**A look at the transverse speed of sound, volume per atom and elastic constant C44 of crystals of four elements**

Using SevenNet 0.13.0 and SevenNet-l3i5, I worked out the transverse speed of sound, volume per atom and elastic constant C44 of 9 crystals of four elements. The results are gathered in the table.

| crystal | structure | transverse speed of sound (km/s) | volume per atom (Å³) | C44 (GPa) |
|---|---|---|---|---|
| LuNbSi2O8 | I-4m2 | 4.00 | 11.1 | 85.3 |
| Mg2ZnCdO4 | P4/mmm | 3.53 | 11.1 | 73.1 |
| ZrHf2TiN4 | P4mm | 3.50 | 11.4 | 98.5 |
| AlGa2InO6 | P-3m1 | 3.42 | 11.0 | 94.0 |
| Hf2NbAlN4 | I-4m2 | 2.93 | 11.0 | 50.1 |
| RbLaHf2S6 | P4/mmm | 2.58 | 24.4 | 23.8 |
| Mg2ZnHgO4 | P4mm | 2.24 | 11.8 | 19.5 |
| Na3CaLaSe4 | P-43m | 1.79 | 32.9 | 10.2 |
| TlBiSeS | P4/mmm | 1.39 | 27.6 | 10.8 |

Averaging the volume per atom gives 11.2 Å³ for the 4 crystals that contain oxygen and 21.5 Å³ for all the others. I see a general tendency for the volume per atom to be smaller when the elastic constant C44 is higher. It is a tendency, not a law. The tendency does not hold for ZrHf2TiN4 compared with Hf2NbAlN4. Although the elastic constant C44 of ZrHf2TiN4 is higher (98.5 GPa against 50.1 GPa), its volume per atom, 11.4 Å³, is larger than the 11.0 Å³ of Hf2NbAlN4.